Here are 9 crystals of space group P6/mmm that contain nickel together with their lattice parameter a, formation energy and density. These values are calculated, not measured: the method is SevenNet-l3i5, and the program is SevenNet 0.13.0. One column is different: the mean atomic mass is simply taken from the formula of each crystal.

```
crystal	a (Å)	formation energy (eV/atom)	density (g/cm³)	mean atomic mass (u)
Ni3CuSn2	5.16	-0.0678	8.0	79.51
CaNi5	4.91	-0.1331	6.8	55.59
FeNiSn2	5.31	-0.1705	8.1	87.99
Ni3Sn2Sb	5.39	-0.1872	8.3	89.21
InNi3Sn2	5.35	-0.2395	8.3	88.05
ScNi5	4.74	-0.3044	7.3	56.40
GdNi5	4.89	-0.3448	9.1	75.12
LuNi5	4.81	-0.3621	9.8	78.07
YNi4B	4.98	-0.5039	7.4	55.75
```

There is a clear tendency here: where the mean atomic mass is higher, the lattice parameter a is usually larger too. An exception appears with LuNi5 and YNi4B. Although LuNi5 has the higher mean atomic mass (78.07 u against 55.75 u), its lattice parameter a of 4.81 Å is smaller than the 4.98 Å of YNi4B.

The lattice parameter a ranges from 4.74 Å for ScNi5 up to 5.39 Å for Ni3Sn2Sb. Splitting the table helps here. The 4 crystals that contain tin average 5.30 Å in lattice parameter a, while the rest average 4.87 Å.